The table below lists the formation energy and band gap of 14 crystals that contain magnesium, calculated with LDA in Quantum ESPRESSO 7.5.

```
crystal             formation energy (eV/atom)  band gap (eV)
MgSnN2 (R3m)                            -0.505          0.000
Mg2SnPBr3 (P4/mmm)                      -1.014          0.000
MgCd (P4/mmm)                           -0.129          0.000
MgCd (Pmma)                             -0.143          0.000
Mg3Cu5O8 (Pm)                           -1.457          0.000
MgRu (WC type)                           0.207          0.000
Mg3Cd5O8 (Pm)                           -1.802          0.267
Mg2ZnHg3Te6 (Cm)                        -0.383          0.307
Ba2Mg4Sb3As (Cm)                        -0.847          0.733
MgZn3HgS5 (R3m)                         -0.860          0.891
MgZn2O3 (C2/m)                          -2.086          1.623
Mg2ZnO3 (P6_3mc)                        -2.524          2.142
MgSiN2 (R-3m)                           -1.324          4.380
La2MgHfO6 (R-3)                         -3.713          4.448
```

Crystals with a higher formation energy mostly have a smaller band gap. It does not hold for Mg2ZnHg3Te6 and Mg3Cu5O8. Here the crystal with the higher formation energy, Mg2ZnHg3Te6 (-0.383 eV/atom against -1.457 eV/atom), is also the one whose band gap is larger (0.307 eV against 0.000 eV).

Keep in mind that LDA usually underestimates band gaps compared with measurement. Calculations of this type leave open whether every one of these crystals can be made, and some have only ever existed on paper.